Results for films with (001) faces that contain tin: mean nearest-neighbour distance and work function

For 15 films with (001) faces that contain tin, the mean nearest-neighbour distance and work function were calculated with PBEsol using GPAW, and the table gives the results.

| crystal | crystal structure | film | mean nearest-neighbour distance (Å) | work function (eV) |
|---|---|---|---|---|
| CdSn2(001) | – | 8 Å, Sn at the surface | 3.0565 | 4.067 |
| SnPbBi2(001) | – | 13 Å, Sn at the surface | 3.0358 | 4.421 |
| AuSn2(001) | I4/mmm | 12.9 Å | 2.9741 | 4.358 |
| In4Sn(001) | – | 13 Å, Sn at the surface | 2.9618 | 4.033 |
| AgAu2Sn(001) | Cmcm | 12.3 Å | 2.9160 | 4.679 |
| Ga2SnSb3(001) | – | 9 Å, Ga at the surface | 2.8569 | 4.626 |
| Ge2SnSb3(001) | – | 9 Å, Ge at the surface | 2.8560 | 4.569 |
| Ge3Sn4(001) | C2/m | 18.4 Å | 2.8446 | 4.243 |
| AuSn4(001) | Ccce | 12.9 Å | 2.7771 | 4.226 |
| Li2AgSn2(001) | I4_1/amd | 9.9 Å | 2.7335 | 3.973 |
| LiZnAgSn2(001) | – | 10 Å, Zn at the surface | 2.7182 | 4.480 |
| Cu2Au2SnSb(001) | – | 13 Å, Sb at the surface | 2.7012 | 4.730 |
| RhSn(001) | P2_13 | 7.7 Å | 2.6368 | 4.506 |
| AlCu3Sn(001) | – | 8 Å, Sn at the surface | 2.4583 | 4.421 |
| SnC(001) | rock salt | 7.1 Å | 2.3371 | 4.406 |

The largest mean nearest-neighbour distance in the table belongs to CdSn2(001), at 3.0565 Å, and the smallest to SnC(001), at 2.3371 Å. No clear link between the work function and the mean nearest-neighbour distance appears in these data. With almost equal work functions of 4.421 eV and 4.406 eV, the crystals SnPbBi2(001) and SnC(001) still differ in mean nearest-neighbour distance, at 3.0358 Å and 2.3371 Å.